With mBJ in VASP 6.6.1, the maximum gap near the Fermi level and maximum atomic spin moment were calculated for 6 point defects in crystals that contain bismuth. The results are listed in the table. Before these calculations, the structures had been relaxed with r2SCAN.

\begin{tabular}{lrrrr}
\hline
crystal & crystal structure & defect & max. gap near the Fermi level (eV) & max. spin moment of an atom (μB) \\
\hline
BiFeO3 & R3c & K-doped, cell of 40 atoms & 1.07 & 4.0 \\
GeBi2O5 & Cmc2\_1 & Sb-doped, cell of 32 atoms & 1.36 & 0.2 \\
ScAl2BiO6 & R3 & Sn-doped, cell of 40 atoms & 1.67 & 0.4 \\
NaBiS2 & R-3m & As-doped, cell of 28 atoms & 1.84 & 0.2 \\
Ba2BiSbCl2O4 & Amm2 & Bi-on-Ba antisite (site 2 of 2), cell of 30 atoms & 2.40 & 0.5 \\
BiVO4 & I4\_1/amd & 25\% W & 2.49 & 0.5 \\
\hline
\end{tabular}

Between maximum gap near the Fermi level and maximum atomic spin moment, no clear connection appears in this table.